# A table of crystals that contain gold and their Fermi velocity and volume per atom

Here are 6 crystals that contain gold with their Fermi velocity and volume per atom. None of these numbers were measured. They come from PBE calculations run in VASP.

| crystal | mean Fermi velocity (×10⁵ m/s) | volume per atom (Å³) |
|---|---|---|
| CdAuSn2 (P-3m1) | 8.307 | 26.11 |
| CoAuSe2 (R3m) | 3.605 | 21.59 |
| AuPd (CsCl type) | 4.485 | 16.67 |
| InAuSb2 (R3m) | 5.712 | 33.03 |
| AuSnTeSe (R3m) | 7.655 | 25.58 |
| InAg2Au (P4/mmm) | 11.444 | 19.00 |

At the top for Fermi velocity stands InAg2Au, with 11.444 ×10⁵ m/s. At the bottom stands CoAuSe2, with 3.605 ×10⁵ m/s. There is no obvious pattern between the Fermi velocity and the volume per atom in these data.